Crystals of space group F-43m: densities

Here are 11 crystals of space group F-43m. Their densities were calculated with PBE in VASP 6.6.1. Mean atomic masses are from the formulas, not from the runs.

| crystal | mean atomic mass (u) | density (g/cm³) |
|---|---|---|
| Li4PbBi | 74.0 | 5.7 |
| NdAgO4 | 52.7 | 7.4 |
| AuW7 | 185.5 | 14.4 |
| In2As | 101.5 | 5.8 |
| Li5BiS | 39.4 | 2.3 |
| Pt2Ru | 163.7 | 15.3 |
| CdO5 | 32.1 | 5.2 |
| GaBAs4 | 63.4 | 5.2 |
| SnC4 | 33.4 | 4.7 |
| LiTa4O | 124.5 | 10.8 |
| FeBr4 | 75.1 | 2.1 |

Pt2Ru tops the table in density with 15.3 g/cm³, while FeBr4 sits at the bottom with 2.1 g/cm³. A higher mean atomic mass usually goes with a higher density. Compare FeBr4 and CdO5: the mean atomic mass of FeBr4 is higher (75.1 u against 32.1 u), while its density is lower (2.1 g/cm³ against 5.2 g/cm³). Density is mean atomic mass over volume per atom. The volume per atom is 58.9 Å³ for FeBr4 and 10.2 Å³ for CdO5, and that difference is large enough to make FeBr4 less dense despite its heavier atoms.